The calculations used r2SCAN+rVV10 as implemented in VASP. They were carried out for 10 point defects in crystals that contain hafnium. The table gives the resulting maximum atomic spin moment and maximum gap near the Fermi level. The calculations used structures relaxed earlier with PBE.

| crystal | crystal structure | defect | max. spin moment of an atom (μB) | max. gap near the Fermi level (eV) |
|---|---|---|---|---|
| Y2Hf2O7 | Fd-3m | Bi-doped, cell of 44 atoms | 0.164 | 2.497 |
| ZrHfTi2O8 | Imm2 | Ta-doped, cell of 36 atoms | 0.279 | 2.684 |
| Hf3Ge3N8 | R3 | C-doped, cell of 28 atoms | 0.436 | 1.401 |
| Li8HfO6 | R-3 | 8.33% N | 0.545 | 3.501 |
| Hf3GeO8 | P-43m | Hf vacancy, cell of 23 atoms | 0.593 | 4.171 |
| HfSiGe2O8 | P2 | Ge vacancy (site 1 of 2), cell of 23 atoms | 0.615 | 3.310 |
| Hf2GeSnO8 | Cmm2 | Hf vacancy (site 2 of 2), cell of 23 atoms | 0.652 | 1.768 |
| ZrHfO4 | P-4m2 | Hf vacancy, cell of 23 atoms | 0.658 | 2.839 |
| HfO2 | P2_1/c | 25% Nb | 0.822 | 2.942 |
| Hf2TiVO8 | Pm | In-doped, cell of 24 atoms | 0.838 | 2.272 |

The maximum atomic spin moment ranges from 0.164 μB for Bi-doped Y2Hf2O7 to 0.838 μB for In-doped Hf2TiVO8. No clear tendency links the maximum atomic spin moment to the maximum gap near the Fermi level here.